Calculated mean nearest-neighbour distance and Fermi velocity across crystals that contain gallium

Covered here: 14 crystals that contain gallium, each with its mean nearest-neighbour distance and Fermi velocity as calculated by MS2 in GPAW.

```
crystal     structure  mean nearest-neighbour distance (Å)  mean Fermi velocity (×10⁵ m/s)
LaGa2          P6/mmm                                 2.76                           4.930
ScGaPd2       Heusler                                 2.74                           6.496
LiGa2Ru       Heusler                                 2.60                           7.081
CaGa2          P6/mmm                                 2.75                           7.335
Ga2CoRu       Heusler                                 2.54                           7.527
GaP         rock salt                                 2.56                           8.018
Li2GaIr         F-43m                                 2.57                           8.340
Ga2RhRu       Heusler                                 2.59                           8.417
Li2GaPt         F-43m                                 2.60                           8.799
GaPd        CsCl type                                 2.65                           8.840
Li2GaAu         F-43m                                 2.66                          10.632
LiGa2Pd       Heusler                                 2.63                          11.103
GaP           WC type                                 2.59                          11.362
Ga2Au    antifluorite                                 2.63                          11.488
```

At 11.488 ×10⁵ m/s, the Fermi velocity of Ga2Au is the highest listed. LaGa2 sits at the other end with 4.930 ×10⁵ m/s. Between mean nearest-neighbour distance and Fermi velocity, the table shows no evident link.